The table lists the mean nearest-neighbour distance and formation energy of 12 crystals of space group C2/m, all calculated with MACE-MPA-0 in MACE 0.3.16.

| crystal | mean nearest-neighbour distance (Å) | formation energy (eV/atom) |
|---|---|---|
| Al6Cu | 2.730 | -0.0166 |
| TiTaAl6 | 2.669 | -0.3707 |
| CoCu5 | 2.542 | 0.1123 |
| Ni5Pt | 2.534 | -0.0393 |
| Zn6SeS5 | 2.529 | -0.4862 |
| Al4PtIr2 | 2.517 | -0.5950 |
| Fe3Ni8Pt | 2.510 | -0.1093 |
| NbP2 | 2.447 | -0.7039 |
| BiS2 | 2.440 | -0.2683 |
| YAlInN3 | 2.138 | -0.7356 |
| La2Ta2O9 | 2.020 | -3.0558 |
| Zn2BeHg2O5 | 1.926 | -1.0614 |

The mean nearest-neighbour distance and the formation energy tend to rise together: crystals with a larger mean nearest-neighbour distance mostly show a higher formation energy. The tendency does not hold for Al4PtIr2 and BiS2. Of the two, Al4PtIr2 has the larger mean nearest-neighbour distance (2.517 Å against 2.440 Å), while its formation energy is lower: -0.5950 eV/atom against -0.2683 eV/atom.